## Results for crystals with the zinc-blende structure: density and lattice parameter a

Here you'll find 10 crystals with the zinc-blende structure. For each, the density and lattice parameter a were calculated with PBE in VASP 6.6.1.

```
crystal  density (g/cm³)  a (Å)
HfW                10.39  6.141
SiO                 2.57  4.846
SiSb                4.22  6.180
CuW                10.24  5.433
LiCl                1.68  5.510
NbAs                5.67  5.815
TaAl                6.38  6.005
BiP                 5.79  6.503
ReSb                9.35  6.025
HgS                 7.15  6.001
```

In this table, the lattice parameter a and the density don't seem to be related in any clear way. At 10.39 g/cm³, the density of HfW is the highest density here. The lowest density is that of LiCl, at 1.68 g/cm³. With a lattice parameter a of 6.141 Å for HfW and 6.180 Å for SiSb, the two are almost level, yet their values of density differ clearly, at 10.39 g/cm³ and 4.22 g/cm³.